This table gathers mean nearest-neighbour distance and surface energy for 14 films with (110) faces. All of them came from PET-MAD-S 1.6 calculations run in UPET.

| crystal | crystal structure | film | mean nearest-neighbour distance (Å) | surface energy (J/m²) |
|---|---|---|---|---|
| TaC(110) | rock salt | 7.9 Å | 2.162 | 3.62 |
| ScN(110) | rock salt | 6.4 Å | 2.067 | 2.82 |
| ZrTaC2(110) | P4/mmm | 4.6 Å | 2.191 | 1.81 |
| CoRuSi2(110) | P4/mmm | 6.2 Å | 2.378 | 1.35 |
| TiAu4(110) | I4/m | 4.5 Å | 2.712 | 1.15 |
| GaB2As3(110) | Cmc2_1 | 16.1 Å | 2.124 | 0.93 |
| CsRbPt3S4(110) | Fmm2 | 8.3 Å | 2.551 | 0.88 |
| Li2GaAu(110) | F-43m | 6.5 Å | 2.592 | 0.86 |
| SrF2(110) | fluorite | 16.3 Å | 2.465 | 0.67 |
| Ba4P2O(110) | Cmce | 6.5 Å | 2.749 | 0.52 |
| PtSnTe4(110) | Imma | 11.4 Å | 2.704 | 0.32 |
| PbS(110) | rock salt | 4.2 Å | 2.706 | 0.22 |
| HgTe(110) | zinc blende | 13.8 Å | 2.800 | 0.19 |
| CuI(110) | zinc blende | 6.3 Å | 2.539 | 0.11 |

The largest mean nearest-neighbour distance belonged to HgTe(110) (2.800 Å), the smallest to ScN(110) (2.067 Å). Where the mean nearest-neighbour distance was larger, the surface energy was usually lower. Not every pair followed this tendency. TiAu4(110) had the larger mean nearest-neighbour distance (2.712 Å against 2.539 Å for CuI(110)), yet its surface energy was higher: 1.15 J/m² against 0.11 J/m². The mean nearest-neighbour distance hardly separated TaC(110) from ZrTaC2(110) (2.162 Å against 2.191 Å). The surface energy did, at 3.62 J/m² against 1.81 J/m².